# Crystals with the bcc structure compared by lattice parameter a, elastic constant C44, elastic constant C11 and density of states near the Fermi level

Each row of the table is one of 6 crystals with the bcc structure, and the columns give the lattice parameter a, elastic constant C44, elastic constant C11 and density of states near the Fermi level. These values were obtained by calculation with AM05 in SIESTA.

| crystal | a (Å) | C44 (GPa) | C11 (GPa) | DOS within 0.2 eV of the Fermi level (states/eV per atom) |
|---|---|---|---|---|
| Na | 4.186 | 7 | 13 | 0.4 |
| Li | 3.429 | 13 | 12 | 0.5 |
| Sc | 3.635 | 37 | 60 | 2.5 |
| Mg | 3.553 | 38 | 35 | 0.4 |
| Mo | 3.131 | 110 | 499 | 0.6 |
| Cr | 2.814 | 115 | 557 | 0.7 |

Sort the rows by lattice parameter a and the elastic constant C44 mostly drops as you go, so a larger lattice parameter a usually means a lower elastic constant C44. Sc and Li run against this tendency. Sc has the larger lattice parameter a of the two (3.635 Å and 3.429 Å), while its elastic constant C44 is higher (37 GPa and 13 GPa). Scanning the lattice parameter a column, you will find the largest value for Na, at 4.186 Å, and the smallest for Cr, at 2.814 Å.